For 14 point defects in crystals that contain gallium, the outward shift of the neighbours, maximum shift of a host atom and defect formation energy were calculated with MACE-MPA-0 using MACE 0.3.16. The results are tabulated below.

```
crystal	crystal structure	defect	mean outward shift of neighbours (Å)	max. shift of a host atom (Å)	defect formation energy (eV)
Ga2InAs2N	P3m1	As vacancy (next to 4 Ga), cell of 23 atoms	-0.289	0.68	2.47
AlGa3In2As6	Cm	As vacancy (site 6 of 6), cell of 35 atoms	-0.253	0.66	3.43
GaIn5As2P4	Cm	As vacancy (next to 4 In), cell of 23 atoms	-0.266	0.58	1.95
GaIn3N4	P3m1	In vacancy (site 1 of 6), cell of 47 atoms	0.156	0.35	5.23
AlGa2As2P	I-4m2	Ga vacancy, cell of 29 atoms	-0.212	0.33	2.94
ScGa2InO6	P3m1	O vacancy (next to 1 Ga and 3 In), cell of 29 atoms	0.078	0.26	4.40
Ga4PN3	P-43m	P vacancy, cell of 63 atoms	-0.253	0.25	1.37
Ti4GaBiC2	P-6m2	Bi vacancy, cell of 31 atoms	-0.008	0.22	0.24
Al3GaAs3P	R3m	Al-on-P antisite, cell of 32 atoms	0.089	0.15	1.92
AlGa2InP4	Amm2	Al-on-In antisite, cell of 32 atoms	-0.139	0.14	-1.01
Al3GaAs2N2	R3m	Ga-on-As antisite (next to 4 Al), cell of 32 atoms	-0.022	0.11	1.23
GaInAsP	Pmm2	As-on-P antisite, cell of 32 atoms	0.079	0.10	0.04
Ga2AsP	P3m1	Ga-on-P antisite, cell of 36 atoms	0.056	0.06	1.52
GaP	zinc blende	Ga-on-P antisite, cell of 32 atoms	0.027	0.03	0.64
```

Of all entries, the In vacancy in GaIn3N4 gave the highest defect formation energy (5.23 eV) and the Al-on-In antisite in AlGa2InP4 the lowest (-1.01 eV). Where the maximum shift of a host atom was larger, the defect formation energy was usually higher too. The Bi vacancy in Ti4GaBiC2 (maximum shift of a host atom 0.22 Å, defect formation energy 0.24 eV) and the Ga-on-P antisite in Ga2AsP (maximum shift of a host atom 0.06 Å, defect formation energy 1.52 eV) did not fit: the crystal with the larger maximum shift of a host atom had the lower defect formation energy. The As vacancy in Ga2InAs2N and the In vacancy in GaIn3N4 formed a further exception. The As vacancy in Ga2InAs2N had the larger maximum shift of a host atom (0.68 Å against 0.35 Å), yet its defect formation energy was lower (2.47 eV against 5.23 eV).